# Density of states near the Fermi level and work function, calculated for single layers

This table holds calculated density of states near the Fermi level and work function for 9 single layers. The method was LDA, and the program was SIESTA. Structures come from an earlier relaxation with PBE.

| crystal | DOS within 0.2 eV of the Fermi level (states/eV per atom) | work function (eV) |
|---|---|---|
| ZnCu2O3 | 0.354 | 5.1 |
| ReMoSe4 | 0.480 | 4.6 |
| TiVS4 | 0.614 | 5.8 |
| TiTaMo2Se8 | 0.667 | 5.8 |
| VWS4 | 0.498 | 6.2 |
| ZrTaMo2Se8 | 0.696 | 5.8 |
| TaNbMo2Se8 | 0.607 | 5.7 |
| ZrVS4 | 0.596 | 5.9 |
| HfVS4 | 0.530 | 5.9 |

At the ends of the density of states near the Fermi level range stand ZnCu2O3, with 0.354 states/eV per atom, and ZrTaMo2Se8, with 0.696 states/eV per atom. No clear link between work function and density of states near the Fermi level appears here. The 3 crystals that contain tantalum have a mean density of states near the Fermi level of 0.657 states/eV per atom, the others one of 0.512 states/eV per atom.